The table lists the band gaps of 10 crystals of space group Pmm2 that contain oxygen, calculated with LAK in VASP. The crystal structures had been relaxed with PBEsol beforehand. The mean atomic mass requires no calculation beyond the formula. These results do not establish that each crystal can be made. Some of the structures exist only on paper.

```
crystal      band gap (eV)  mean atomic mass (u)
K2InTlSe2O2           0.00                    73
LiHf2GaO6             2.23                    53
Sr2HfTiO6             2.99                    50
LaTaSn2O6             1.41                    65
NbPb2SbO6             0.87                    73
VPb2SbO6              0.00                    68
LiHf2InO6             2.72                    57
MgZn3O4               1.93                    36
Sr2TiSnO6             2.80                    44
Sr2ZrTiO6             3.10                    41
```

Of the crystals in the table, 3 contain strontium. Their mean band gap is 2.96 eV, against 1.31 eV for the remaining ones. A larger band gap generally goes with a lower mean atomic mass. Sr2HfTiO6 and MgZn3O4 run against this tendency. Sr2HfTiO6 has the larger band gap, 2.99 eV against 1.93 eV, but its mean atomic mass, 50 u, is higher than the 36 u of MgZn3O4.